## Computed Drude plasma energy, mean nearest-neighbour distance and formation energy for crystals that contain gold

For 10 crystals that contain gold, the table gives the Drude plasma energy, mean nearest-neighbour distance and formation energy. The calculations used PBEsol as implemented in VASP.

| crystal | structure | Drude plasma energy (eV) | mean nearest-neighbour distance (Å) | formation energy (eV/atom) |
|---|---|---|---|---|
| LuAuGe | P6_3mc | 1.71 | 2.7067 | -0.807 |
| MgAuSn | P6_3mc | 6.02 | 2.7481 | -0.366 |
| NiAuSn2 | P-3m1 | 6.40 | 2.6238 | -0.285 |
| InAuPd | half-Heusler | 7.48 | 2.7055 | -0.115 |
| Au3Pd | Cu3Au type | 7.24 | 2.8483 | -0.074 |
| MnAu2 | I4/mmm | 6.44 | 2.7359 | -0.070 |
| InCu2Au | P4/mmm | 8.49 | 2.7216 | -0.063 |
| AgAu | Pmmn | 8.33 | 2.8589 | -0.043 |
| Ag2AuSn | P3m1 | 8.42 | 2.8811 | 0.059 |
| Ag2AuSn | P-6m2 | 8.35 | 2.8862 | 0.063 |

At 8.49 eV, the Drude plasma energy of InCu2Au is the highest in the set. The Drude plasma energy of LuAuGe is the lowest, at 1.71 eV. The Drude plasma energy tends to be higher in crystals whose formation energy is higher. An exception is MnAu2. Its formation energy is higher than that of InAuPd (-0.070 eV/atom against -0.115 eV/atom), but its Drude plasma energy is lower: 6.44 eV against 7.48 eV. Crystals that contain silver (3 of them) have a mean Drude plasma energy of 8.37 eV, compared with 6.25 eV for the others.